# Crystals that contain titanium, minimum direct gaps

For 11 crystals that contain titanium I calculated the minimum direct gaps with PBE, running the calculations in VASP. The table lists the results. I took the crystal structures as relaxed with PBEsol and did not relax them again. The column with the mean atomic mass comes from the formulas, not from the calculations.

```
crystal             minimum direct gap (eV)  mean atomic mass (u)
Cs2TiCl6 (Fm-3m)                        2.3                    58
ZrHf2TiSe8 (I-4)                        0.2                    94
TiO2 (P3_221)                           3.5                    27
Sr2TiSnO6 (I4/m)                        3.1                    44
Ca2TiSnO6 (P4/mmm)                      2.5                    34
LaTiNO2 (Pmma)                          0.8                    47
BaTiSO2 (P4/mmm)                        0.8                    50
TiGeO4 (P-3m1)                          2.9                    31
BaTiO3 (P6_3/mmc)                       1.8                    47
TiO2 (P6_222)                           3.5                    27
SrCaTiSnO6 (Pmmm)                       3.1                    39
```

On the whole, a higher mean atomic mass goes with a smaller minimum direct gap in this table. Cs2TiCl6 has a higher mean atomic mass than LaTiNO2 (58 u against 47 u), yet its minimum direct gap is larger (2.3 eV against 0.8 eV).